Crystals of three elements compared by mean nearest-neighbour distance, density of states near the Fermi level and formation energy

We take 12 crystals of three elements and compare their mean nearest-neighbour distance, density of states near the Fermi level and formation energy, calculated with PBEsol using VASP.

| crystal | structure | mean nearest-neighbour distance (Å) | DOS within 0.2 eV of the Fermi level (states/eV per atom) | formation energy (eV/atom) |
|---|---|---|---|---|
| AlNiW4 | R-3m | 2.55 | 0.5 | 0.82 |
| RuWN2 | R-3m | 2.14 | 0.6 | 0.29 |
| AlCoNi2 | R-3m | 2.46 | 0.9 | -0.12 |
| Nb2VC | P6_3/mmc | 2.33 | 0.9 | -0.17 |
| Fe6Ge2B | P-62m | 2.25 | 0.6 | -0.24 |
| V2GeC | P6_3/mmc | 2.16 | 0.7 | -0.58 |
| CaCd2S3 | Cmmm | 2.59 | 0.2 | -0.77 |
| Al4Ni3Rh | P4/mmm | 2.49 | 0.3 | -0.78 |
| GdYSb2 | R-3m | 3.07 | 0.2 | -1.20 |
| Zn2SnO3 | I-4m2 | 2.04 | 0.0 | -1.25 |
| HfNb2N3 | Immm | 2.18 | 0.3 | -1.50 |
| ZrTi2N3 | Immm | 2.12 | 0.4 | -1.90 |

Looking at formation energy, the range runs from -1.90 eV/atom for ZrTi2N3 up to 0.82 eV/atom for AlNiW4. Sort by formation energy and the density of states near the Fermi level mostly climbs along, though a few crystals step out of line. CaCd2S3 breaks this: its formation energy is higher than that of ZrTi2N3, -0.77 eV/atom against -1.90 eV/atom, yet its density of states near the Fermi level is lower, 0.2 states/eV per atom against 0.4 states/eV per atom. AlNiW4 and Nb2VC break the trend too: AlNiW4 has the higher formation energy, 0.82 eV/atom against -0.17 eV/atom, yet its density of states near the Fermi level is lower, 0.5 states/eV per atom against 0.9 states/eV per atom. The mean formation energy is -0.03 eV/atom for the 3 crystals that contain aluminium and -0.81 eV/atom for all the others.